# Calculated work function and mean nearest-neighbour distance for films that contain vanadium

All 18 films that contain vanadium in the table were calculated in GPAW 26.7.0 with PBEsol, and the work function and mean nearest-neighbour distance given are the resulting values.

| crystal | crystal structure | film | work function (eV) | mean nearest-neighbour distance (Å) |
|---|---|---|---|---|
| HfVGa(001) | – | 7 Å, Ga at the surface | 3.69 | 2.65 |
| HfVPb(001) | – | 7 Å, Pb at the surface | 3.90 | 2.76 |
| ScVAlAs(100) | Pmn2_1 | 3.7 Å | 4.09 | 2.54 |
| V3WC2(10-10) | – | 10 Å, W at the surface | 4.10 | 2.01 |
| V3B2(100) | P4/mbm | 5.7 Å | 4.15 | 2.02 |
| VSi2(0001) | P6_222 | 16.9 Å | 4.20 | 2.47 |
| TiVSi4(110) | F222 | 6.0 Å | 4.26 | 2.44 |
| V3P2S(10-10) | – | 8 Å, S at the surface | 4.39 | 2.32 |
| VFe(110) | CsCl type | 8.0 Å | 4.60 | 2.38 |
| V3B4(100) | Immm | 7.4 Å | 4.63 | 1.93 |
| VWMo(001) | – | 13 Å, Mo at the surface | 4.63 | 2.57 |
| TiVO4(100) | I-4m2 | 7.5 Å | 4.66 | 1.82 |
| ZrVC2(001) | – | 9 Å, V at the surface | 4.76 | 2.06 |
| TaVRu2(110) | P4/mmm | 8.3 Å | 4.80 | 2.56 |
| VW2Si6(001) | Immm | 9.5 Å | 4.90 | 2.54 |
| VNi2(001) | Immm | 11.3 Å | 5.00 | 2.48 |
| HfVIr6(111) | – | 9 Å, V at the surface | 5.17 | 2.61 |
| V5Se2O8(100) | – | 11 Å, Se at the surface | 5.18 | 1.92 |

Set against each other, the mean nearest-neighbour distance and the work function of these crystals show no clear connection.